Calculated volumes per atom (method r2SCAN, code VASP) are tabulated for 12 crystals that contain zirconium. No calculation is involved in the mean atomic mass. It is fixed by the formula.

```
crystal              mean atomic mass (u)  volume per atom (Å³)
ZrHfTi2Si6Ge2 (C2)                  56.60                15.623
ZrSn2PbO6 (Fm-3m)                   63.18                14.647
Ba3CaZr4O12 (P-42m)                 50.45                14.478
Sr3Zr2O7 (I4/mmm)                   46.44                15.000
Zr3Hf3SN6O2 (Cm)                    63.82                12.692
Zr3Ge3N8 (R-3m)                     43.12                11.960
Sr2ZrHfP4 (P-1)                     71.11                22.658
Sr2ZrRuO6 (P4/mmm)                  46.35                13.302
ZrC (P6_3/mmc)                      51.62                15.430
ZrHf2SnSe8 (I-42m)                  99.89                24.162
ZrTe (NiAs type)                   109.41                24.137
ZrTi2CN2 (I4mm)                     37.83                10.743
```

ZrHf2SnSe8 has the largest volume per atom in the table (24.162 Å³), and ZrTi2CN2 has the smallest volume per atom (10.743 Å³). Crystals with a larger volume per atom tend to have a higher mean atomic mass as well. Sr3Zr2O7 has a larger volume per atom than Zr3Hf3SN6O2, 15.000 Å³ against 12.692 Å³, but a lower mean atomic mass, 46.44 u against 63.82 u. This runs against the trend. The mean volume per atom is 11.798 Å³ for the 3 crystals that contain nitrogen and 17.715 Å³ for all others.